Listed here are mean nearest-neighbour distance and band gap for 10 crystals that contain scandium. They were obtained from calculations with VASP 6.6.1 at the AM05 level. The column of mean atomic mass is included for reference and is determined by composition alone.

<table>
<tr><th>crystal</th><th>structure</th><th>mean nearest-neighbour distance (Å)</th><th>band gap (eV)</th><th>mean atomic mass (u)</th></tr>
<tr><td>ScTaPb2O6</td><td>Fm-3m</td><td>2.1651</td><td>2.57</td><td>73.6</td></tr>
<tr><td>ScGa3</td><td>Cu3Au type</td><td>2.8621</td><td>0.00</td><td>63.5</td></tr>
<tr><td>NaLiSc2Se4</td><td>P4/mmm</td><td>2.6705</td><td>0.00</td><td>54.5</td></tr>
<tr><td>ScCu</td><td>CsCl type</td><td>2.7866</td><td>0.00</td><td>54.3</td></tr>
<tr><td>Sc3CoCu2</td><td>P-3m1</td><td>2.7079</td><td>0.00</td><td>53.5</td></tr>
<tr><td>Y2Sc3N5</td><td>R-3m</td><td>2.2978</td><td>0.00</td><td>38.3</td></tr>
<tr><td>ScGaN2</td><td>P4/mmm</td><td>2.1805</td><td>0.00</td><td>35.7</td></tr>
<tr><td>ScAl2InN4</td><td>P2/m</td><td>2.1072</td><td>1.80</td><td>33.7</td></tr>
<tr><td>NaLiSc2S4</td><td>P4/mmm</td><td>2.5440</td><td>0.00</td><td>31.0</td></tr>
<tr><td>ScAlN2</td><td>P3m1</td><td>1.9402</td><td>3.24</td><td>25.0</td></tr>
</table>

In this table the mean nearest-neighbour distance is largest for ScGa3 and smallest for ScAlN2, with values of 2.8621 Å and 1.9402 Å. The mean nearest-neighbour distance and the band gap broadly move in opposite directions: a larger mean nearest-neighbour distance usually comes with a smaller band gap.

The tendency does not hold for ScTaPb2O6 compared with ScAl2InN4. With a larger mean nearest-neighbour distance (2.1651 Å, against 2.1072 Å for ScAl2InN4), ScTaPb2O6 has a larger band gap, 2.57 eV against 1.80 eV. ScTaPb2O6 and ScGaN2 have nearly the same mean nearest-neighbour distance (2.1651 Å and 2.1805 Å) but clearly different band gaps (2.57 eV and 0.00 eV).